Results for crystals of four elements: shear modulus, elastic constant C44, elastic constant C11 and maximum zone-centre phonon frequency without LO shift

For 8 crystals of four elements we compute the shear modulus, elastic constant C44, elastic constant C11 and maximum zone-centre phonon frequency without LO shift with PBEsol in the unnamed plane-wave code. The table gives the values.

| crystal | shear modulus (GPa) | C44 (GPa) | C11 (GPa) | max. phonon at Γ, no LO shift (cm⁻¹) |
|---|---|---|---|---|
| HfZn2SiO6 (R3) | 105.9 | 107.2 | 413 | 788.8 |
| NbAlCO (P3m1) | 61.7 | 40.3 | 297 | 759.3 |
| NbRuCN (R3m) | 74.3 | 23.3 | 594 | 752.9 |
| ZnCdSi2As4 (I-4) | 37.7 | 50.1 | 107 | 388.7 |
| TiAl5WMo (P4/mmm) | 57.3 | 92.0 | 191 | 351.1 |
| Mg3Hg3Te4Se2 (P3m1) | 13.1 | 10.9 | 65 | 279.7 |
| AlGaIn2Se6 (R3) | 21.7 | 16.3 | 111 | 269.3 |
| RbGe2AsBr2 (P-6m2) | 16.6 | 23.9 | 48 | 201.9 |

Sorting by shear modulus, we find that the maximum zone-centre phonon frequency without LO shift mostly rises along with it. A comparison of NbRuCN and NbAlCO runs against this tendency. NbRuCN has the higher shear modulus of the two (74.3 GPa against 61.7 GPa), while its maximum zone-centre phonon frequency without LO shift (752.9 cm⁻¹) is lower than that of NbAlCO (759.3 cm⁻¹).